For 7 crystals that contain ruthenium, the densities of states near the Fermi level given here were computed at the vdW-DF-cx level using VASP 6.6.1. Structural relaxation was carried out beforehand with PBE, and the resulting structures were used without further change. Unlike the other columns, the mean atomic mass is obtained from the formula rather than from the calculations.

```
crystal     structure  mean atomic mass (u)  DOS within 0.2 eV of the Fermi level (states/eV per atom)
RuWO5            Amm2                    52                                                       0.26
CoNiRuSi6        P3m1                    43                                                       0.37
Al4CuRu          I422                    45                                                       0.51
TiTaRu2Si4       P2/m                    68                                                       0.52
Nb3V3Ru2          R3m                    79                                                       0.66
BaCuRuAs2       I-4m2                    90                                                       0.74
FeRu        CsCl type                    78                                                       1.43
```

The highest density of states near the Fermi level in the table belongs to FeRu (1.43 states/eV per atom), and the lowest to RuWO5 (0.26 states/eV per atom). Crystals with a higher density of states near the Fermi level tend to have a higher mean atomic mass as well, although the trend is not without exceptions. The trend does not hold for CoNiRuSi6 and RuWO5. Although the density of states near the Fermi level of CoNiRuSi6 is higher (0.37 states/eV per atom compared with 0.26 states/eV per atom), its mean atomic mass of 43 u is lower than the 52 u of RuWO5. These results do not indicate whether every crystal listed can be made. Some of them exist only on paper.